Table of distance to the site's neighbours and substitution energy for point defects in crystals that contain silicon

For 13 point defects in crystals that contain silicon, the distance to the site's neighbours and substitution energy were calculated with PBEsol, using the unnamed code. The table collects the results.

```
crystal	crystal structure	defect	mean distance to neighbours (Å)	substitution energy (eV)
Hf2TiVSi4	Pm	Sc-doped, cell of 32 atoms	2.70	-1.14
HfSiC2	P3m1	P-doped, cell of 36 atoms	2.41	-0.98
Sr3SiO	Pnma	Sn-doped, cell of 40 atoms	3.43	-0.82
Ti3SiC2	P6_3/mmc	As-doped, cell of 48 atoms	2.68	-0.25
TiVSi4	Amm2	Zr-doped, cell of 36 atoms	2.69	0.15
ScCuSi	P-62m	Hf-doped, cell of 27 atoms	2.97	0.25
Ti2SiGe	P2/m	Zn-doped, +1.5% biaxial strain in the (001) plane, cell of 24 atoms	2.78	0.37
PdPt3Si4	Pm	Ge-doped, cell of 32 atoms	2.64	0.45
Si	Ia-3	C-doped, cell of 64 atoms	1.97	1.21
MgGa2SiN4	I-42m	In-doped, cell of 40 atoms	2.12	1.41
ZrHfSiGeO8	I-4	Ta-doped, cell of 48 atoms	2.16	3.51
TiSiO4	C2	Ga-doped, cell of 36 atoms	1.82	5.66
Si3N4	P31c	Se-doped, cell of 28 atoms	1.96	7.55
```

Of all entries, Sn-doped Sr3SiO shows the largest distance to the site's neighbours and Ga-doped TiSiO4 the smallest distance to the site's neighbours. As a rule, though not without exceptions, a larger distance to the site's neighbours goes with a lower substitution energy in this table. Compare Zn-doped Ti2SiGe with P-doped HfSiC2: a larger distance to the site's neighbours for Zn-doped Ti2SiGe (2.78 Å against 2.41 Å) comes with a higher substitution energy (0.37 eV against −0.98 eV).

Each defect is neutral. Atoms removed or added are exchanged with the pure elements, and the energies refer to this exchange.